Calculations with PET-OMat-S+D3(BJ) in UPET supply the longitudinal speed of sound, elastic constant C11 and elastic constant C44 of 21 crystals of three elements, which the following table sets side by side.

| crystal | structure | longitudinal speed of sound (km/s) | C11 (GPa) | C44 (GPa) |
|---|---|---|---|---|
| Cs5Sr2Bi3 | I4/mmm | 2.21 | 24 | 7.06 |
| K2SnBr6 | Fm-3m | 2.56 | 21 | 9.81 |
| K2NiCl4 | P4/mmm | 3.55 | 33 | 11.19 |
| In6As5N | P31m | 4.04 | 96 | 20.98 |
| LiInS2 | I-42d | 4.30 | 53 | 25.83 |
| Zr3Si3N8 | P-6 | 5.66 | 124 | 28.42 |
| Li2TiF6 | P4_2/mnm | 5.72 | 91 | 30.40 |
| Li2MnF6 | P4_2/mnm | 5.51 | 89 | 31.36 |
| Zn3TeSe2 | I-4m2 | 4.05 | 99 | 33.43 |
| Hf3Si3N8 | P-6 | 5.50 | 186 | 37.93 |
| AlInAs2 | P-4m2 | 4.68 | 113 | 40.80 |
| LiTlC | half-Heusler | 4.36 | 199 | 48.98 |
| LuNiBi | half-Heusler | 3.85 | 187 | 55.37 |
| LiInC | half-Heusler | 5.64 | 219 | 55.84 |
| HfSO | P2_13 | 5.18 | 221 | 59.83 |
| LuNiSb | half-Heusler | 4.46 | 215 | 64.15 |
| Ga3In2N5 | R3m | 6.29 | 265 | 67.71 |
| Ca6GeO8 | Fm-3m | 7.64 | 213 | 68.42 |
| ZrPtGe | half-Heusler | 4.92 | 227 | 75.42 |
| V2Cd2O7 | Fd-3m | 7.09 | 278 | 95.55 |
| LiGaC | half-Heusler | 7.63 | 331 | 108.84 |

Where the longitudinal speed of sound is higher, the elastic constant C44 tends to be higher too. The trend does not hold for Li2TiF6 and LuNiSb. The longitudinal speed of sound of Li2TiF6 (5.72 km/s) exceeds that of LuNiSb (4.46 km/s), while the elastic constant C44 of Li2TiF6 (30.40 GPa) is lower than the 64.15 GPa of LuNiSb. The mean longitudinal speed of sound reaches 6.64 km/s in the 3 crystals that contain oxygen and 4.72 km/s in the remaining crystals. The longitudinal speed of sound drops steadily down the group, as the series LiGaC 7.63 km/s, LiInC 5.64 km/s, LiTlC 4.36 km/s shows.